**Table of band gap, shear modulus and elastic constant C11 for crystals that contain antimony**

Here we list 19 crystals that contain antimony together with their band gap, shear modulus and elastic constant C11. The values are results of PBE calculations that we run in GPAW.

```
crystal        structure  band gap (eV)  shear modulus (GPa)  C11 (GPa)
TaRuSb      half-Heusler           0.64                70.64     268.79
NbRuSb      half-Heusler           0.36                66.25     258.99
B2SbAs             P-4m2           0.85               100.62     256.54
BSb             wurtzite           0.84                86.26     221.57
GaB2SbAs2           P3m1           0.00                64.03     171.16
SnSb           rock salt           0.00                25.89     119.42
Al2SbAs             P3m1           0.28                32.34     103.05
AlInSbP             P3m1           0.00                27.88      93.75
GaSb            wurtzite           0.00                28.19      87.26
Ga2InSb3           I-4m2           0.00                24.71      79.01
KSbS2               R-3m           0.95                24.09      77.85
In3Sb2P            I-4m2           0.00                22.33      77.82
Mg2CdSbCl3        P4/mmm           0.00                22.98      75.24
In2SbP              P3m1           0.00                22.44      74.62
AlIn2Sb3           I-4m2           0.00                21.92      72.97
NaSnSb            P6_3mc           0.00                11.64      46.62
Li3Sb              Fm-3m           0.71                25.53      46.10
Na3Li3Sb2           P3m1           0.93                10.70      40.12
K2Pb2SbP            P3m1           0.31                11.19      39.04
```

The table shows a tendency for shear modulus and elastic constant C11 to rise together. One departure is seen for Li3Sb, whose shear modulus of 25.53 GPa is higher than the 22.33 GPa of In3Sb2P, while its elastic constant C11 of 46.10 GPa is lower than the 77.82 GPa of In3Sb2P. The shear modulus ranges from 10.70 GPa for Na3Li3Sb2 to 100.62 GPa for B2SbAs.